We ran PBEsol calculations in CP2K 2026.2 for 6 films that contain scandium and report their ionisation energy and band gap in the following table. Before these calculations, the structures had been relaxed with r2SCAN.

| crystal | crystal structure | film | ionisation energy (eV) | band gap (eV) |
|---|---|---|---|---|
| Sc4InN5(010) | Immm | 4.5 Å | 3.971 | 1.0 |
| ScNbO4(001) | P2/c | 7.6 Å | 6.609 | 2.7 |
| Sc2HfGeO7(010) | Cm | 8.8 Å | 6.710 | 3.9 |
| YScN2(010) | C2/m | 9.9 Å | 3.202 | 0.6 |
| ScGaN2(11-20) | P3m1 | 6.7 Å | 4.440 | 2.0 |
| ScTaO4(010) | P-1 | 10.2 Å | 3.722 | 2.8 |

The ionisation energy and the band gap broadly follow each other in this table: where one is higher, the other is mostly larger. An example that does not fit is ScGaN2(11-20), whose ionisation energy (4.440 eV) is higher than that of ScTaO4(010) (3.722 eV), although its band gap (2.0 eV) is smaller than that of ScTaO4(010) (2.8 eV). The ionisation energy ranges from 3.202 eV for YScN2(010) to 6.710 eV for Sc2HfGeO7(010).